# Computed maximum atomic spin moment, degree of spin polarisation near the Fermi level and density of states near the Fermi level of selected crystals of space group P4/mmm

SIESTA 5.4.2 calculations at the vdW-DF-cx level gave the maximum atomic spin moment, degree of spin polarisation near the Fermi level and density of states near the Fermi level of 8 crystals of space group P4/mmm shown in the table. The geometries were taken from earlier relaxations with PBEsol.

| crystal | max. spin moment of an atom (μB) | degree of spin polarisation (%) | DOS within 0.2 eV of the Fermi level (states/eV per atom) |
|---|---|---|---|
| Co3Ir | 1.586 | 15.18 | 1.39 |
| Fe6CuPt | 2.492 | 28.64 | 1.18 |
| FeCo2Pt | 2.703 | 43.09 | 1.05 |
| Fe6PdPt | 2.676 | 55.07 | 1.12 |
| BaTi3O6 | 1.515 | 59.93 | 0.40 |
| Co3Pd | 1.698 | 71.74 | 1.15 |
| SrTi3O6 | 1.602 | 72.60 | 0.42 |
| CaTi3O6 | 1.624 | 72.85 | 0.38 |

Co3Ir has the highest density of states near the Fermi level (1.39 states/eV per atom) and CaTi3O6 the lowest (0.38 states/eV per atom). For most crystals in the table, a higher density of states near the Fermi level corresponds to a lower degree of spin polarisation near the Fermi level. This does not hold for Co3Pd and FeCo2Pt: Co3Pd has the higher density of states near the Fermi level of the two, 1.15 states/eV per atom compared with 1.05 states/eV per atom, while its degree of spin polarisation near the Fermi level of 71.74 % is higher than the 43.09 % of FeCo2Pt. The 3 crystals that contain oxygen have a mean density of states near the Fermi level of 0.40 states/eV per atom. For the others, the mean is 1.18 states/eV per atom. For CaTi3O6 0.38 states/eV per atom, SrTi3O6 0.42 states/eV per atom, BaTi3O6 0.40 states/eV per atom, where only one element changes down its group, the density of states near the Fermi level rises at some steps and falls at others.